# Table of ionisation energy and mean nearest-neighbour distance for sheets that contain tungsten

Calculations with PBEsol, performed in GPAW 26.7.0, provide the ionisation energy and mean nearest-neighbour distance of the 10 sheets that contain tungsten shown below.

| crystal | ionisation energy (eV) | mean nearest-neighbour distance (Å) |
|---|---|---|
| WGeTe3 | 4.4 | 2.5588 |
| W2Te3S | 4.8 | 2.5524 |
| WMo2Te6 | 4.9 | 2.7015 |
| WMoTe2S2 | 5.1 | 2.5009 |
| W3Se4S2 | 5.3 | 2.4528 |
| WMo3Se8 | 5.3 | 2.5166 |
| W2SeS3 | 5.6 | 2.4176 |
| NbReWMoS8 | 5.6 | 2.3921 |
| WMo2Se2S4 | 5.7 | 2.4172 |
| WMoO4 | 6.5 | 2.0193 |

Across the table, the mean nearest-neighbour distance is usually smaller where the ionisation energy is higher. Against this tendency, the mean nearest-neighbour distance of WMo2Te6 is larger than that of WGeTe3, 2.7015 Å as opposed to 2.5588 Å, even though WMo2Te6 has the higher ionisation energy of the two (4.9 eV as opposed to 4.4 eV). Of the crystals listed, WMo2Te6 has the largest mean nearest-neighbour distance, at 2.7015 Å, and WMoO4 has the smallest, at 2.0193 Å.